This table covers 9 crystals that contain oxygen. It gives their band gap, density and formation energy, calculated with PBEsol. The program was VASP.

```
crystal	band gap (eV)	density (g/cm³)	formation energy (eV/atom)
CsO2 (I4/mmm)	0.000	4.10	-0.8759
KNaBi8I2O12 (Immm)	1.930	6.02	-1.1238
Ca3SiO (Imma)	0.000	2.69	-1.5496
CaPdO2 (P4/mmm)	0.000	5.94	-1.7081
NbNO (I4_1md)	1.036	5.24	-1.8100
Nd2HgGeO6 (P4/mmm)	0.000	8.30	-1.9039
CaTiPbBiO6 (F-43m)	0.000	7.26	-1.9853
KScNb2O6 (I-42m)	0.000	5.08	-2.6560
Al2O3 (Cmc2_1)	4.162	2.55	-3.0138
```

Sorting by band gap gives no clear order in the formation energy.